**Point defects in crystals that contain copper: outward shift of the neighbours, maximum gap near the Fermi level and maximum shift of a host atom**

The data set covers 17 point defects in crystals that contain copper. For each of them it gives the outward shift of the neighbours, maximum gap near the Fermi level and maximum shift of a host atom, calculated with r2SCAN using the unnamed code.

```
crystal	crystal structure	defect	mean outward shift of neighbours (Å)	max. gap near the Fermi level (eV)	max. shift of a host atom (Å)
AlCuSeS	Cm	S-on-Se antisite, −2.25% biaxial strain in the (11-20) plane, cell of 36 atoms	0.0	0.3	0.065
Al2CuAuO4	P-6m2	O vacancy (next to 3 Al and 1 Cu), cell of 31 atoms	-0.1	1.4	0.338
Cu3TeS3Cl	R3m	Cu vacancy, cell of 31 atoms	0.0	1.1	0.111
Ga4InCu3O8	Pmm2	Cu vacancy (site 2 of 3), cell of 31 atoms	0.1	0.5	0.536
CuGeF6	P-1	Cu vacancy, cell of 31 atoms	0.1	4.0	0.285
TaCu3Se4	P-43m	Se vacancy, cell of 31 atoms	-0.2	1.5	0.371
GaCuSiSe4	I-4	Si vacancy, cell of 34 atoms	-0.5	1.2	0.776
AlIn2Cu3O6	C2/m	Cu vacancy (4-fold site), cell of 35 atoms	0.1	1.0	0.086
ZnCu2GeS4	I-42m	Cu vacancy, cell of 31 atoms	-0.1	1.1	0.075
GaInCu2O4	C2/m	Cu vacancy, cell of 31 atoms	0.0	0.9	0.092
CsCuC2	P4_2/mmc	Cu vacancy, cell of 31 atoms	0.0	1.9	0.116
InCuSe2	I-42d	Se vacancy, cell of 31 atoms	0.1	0.4	0.641
Cu2O	Pn-3m	O vacancy, cell of 23 atoms	-0.3	1.2	0.328
Na2Cu4S3	C2/m	S vacancy (site 3 of 3), cell of 35 atoms	-0.1	0.5	0.256
CuPbAsO4	P-1	Cu-on-Pb antisite, cell of 28 atoms	0.0	2.1	0.640
Zn2InCuSe4	I-42m	Se vacancy, cell of 31 atoms	0.0	1.0	0.794
InCuSiSe4	I-4	Si vacancy, cell of 34 atoms	-0.5	1.1	0.805
```

The largest maximum shift of a host atom in the table belongs to the Si vacancy in InCuSiSe4, at 0.805 Å, and the smallest to the S-on-Se antisite in AlCuSeS, at 0.065 Å. No clear connection between maximum shift of a host atom and outward shift of the neighbours can be seen in these data. A close match in maximum shift of a host atom does not mean a close match in outward shift of the neighbours. The Se vacancy in Zn2InCuSe4 has 0.794 Å and the Si vacancy in InCuSiSe4 0.805 Å, yet the outward shift of the neighbours is 0.0 Å for the one and -0.5 Å for the other.